Calculated ionisation energy, minimum direct gap and electron affinity for 10 films that contain aluminium are given in the table. The calculations used LDA as implemented in GPAW. The geometries used here come from an earlier relaxation with PBEsol.

| crystal | crystal structure | film | ionisation energy (eV) | minimum direct gap (eV) | electron affinity (eV) |
|---|---|---|---|---|---|
| AlAs(10-10) | – | 14 Å, As at the surface | 5.4 | 1.58 | 3.99 |
| Al2O3(0001) | R-3c | 8.7 Å | 7.1 | 4.95 | 2.13 |
| Al2InAs2P(100) | I-4m2 | 8.1 Å | 5.4 | 1.29 | 4.44 |
| AlP(110) | zinc blende | 5.8 Å | 5.6 | 0.47 | 5.31 |
| AlInP2(11-20) | R3m | 6.0 Å | 5.5 | 0.53 | 5.02 |
| ScAlN2(010) | Pmmn | 8.7 Å | 4.3 | 1.02 | 3.28 |
| AlGaSbAs(11-20) | – | 8 Å, Sb at the surface | 4.8 | 0.90 | 4.33 |
| Al4As3N(10-10) | – | 14 Å, N at the surface | 5.0 | 0.82 | 4.18 |
| Al3InAs4(010) | Cm | 8.2 Å | 5.4 | 1.43 | 4.23 |
| InAlN2(110) | I-42d | 10.0 Å | 5.7 | 1.20 | 4.64 |

Crystals with a larger electron affinity tend to have a smaller minimum direct gap, although the trend is not strict. An exception is Al2InAs2P(100): its electron affinity (4.44 eV) is larger than that of Al4As3N(10-10) (4.18 eV), yet its minimum direct gap (1.29 eV) is larger than that of Al4As3N(10-10) (0.82 eV). At the upper end of the minimum direct gap values is Al2O3(0001) with 4.95 eV. At the lower end is AlP(110) with 0.47 eV.